The table gives density and mean nearest-neighbour distance for 10 crystals that contain osmium, calculated with PET-OMat-S in UPET. Unlike the other columns, mean atomic mass follows from the formula alone. Whether every one of these crystals can actually be made is not something these calculations reveal. Some are known only on paper.

| crystal | structure | mean atomic mass (u) | density (g/cm³) | mean nearest-neighbour distance (Å) |
|---|---|---|---|---|
| Li2TaOsO6 | R3 | 48 | 7.5 | 1.9743 |
| Li3PdOs3O8 | R-3m | 55 | 8.6 | 2.1096 |
| LuYMgOs | F-43m | 120 | 9.2 | 3.0340 |
| OsP2 | Pnnm | 84 | 9.3 | 2.2974 |
| RuOsB4 | Pmm2 | 56 | 10.1 | 1.9409 |
| LaOs2Si2 | I4/mmm | 115 | 10.6 | 2.5857 |
| TiOsP | P-62m | 90 | 10.6 | 2.4599 |
| OsBC | P6_3mc | 71 | 13.4 | 1.8281 |
| Os4Si3Ge | R3 | 115 | 13.5 | 2.3913 |
| LaOs3Pb2 | P6/mmm | 187 | 14.6 | 2.8819 |

At the top of the range in mean nearest-neighbour distance stands LuYMgOs, with 3.0340 Å. At the bottom stands OsBC, with 1.8281 Å. The tendency is for the mean atomic mass to be higher in crystals whose mean nearest-neighbour distance is larger. Li2TaOsO6 and OsBC are an exception. The mean nearest-neighbour distance of Li2TaOsO6, 1.9743 Å, exceeds that of OsBC, 1.8281 Å, yet the mean atomic mass of Li2TaOsO6 is lower: 48 u against 71 u.